The table lists the band gap and electron affinity of 8 sheets that contain tin, calculated with LDA in GPAW. The crystal structures were relaxed beforehand with a different method, rev-vdW-DF2.

```
crystal             form  band gap (eV)  electron affinity (eV)
BaSn2PbF8       2 layers           3.86                    2.31
Sn2PbO3     single layer           2.57                    2.61
SnO             2 layers           2.04                    3.40
SnPS3           2 layers           1.52                    4.22
Ge3SnSe4        2 layers           0.85                    4.06
PtSnP2Se6       2 layers           0.76                    4.84
GeSnBi4Te8  single layer           0.70                    4.29
SnTe            2 layers           0.20                    4.13
```

Of all entries, PtSnP2Se6 has the largest electron affinity, 4.84 eV, and BaSn2PbF8 the smallest, 2.31 eV. Crystals with a larger electron affinity mostly have a smaller band gap, though not without exception. PtSnP2Se6 has a larger electron affinity than SnTe (4.84 eV against 4.13 eV), yet its band gap is larger: 0.76 eV against 0.20 eV.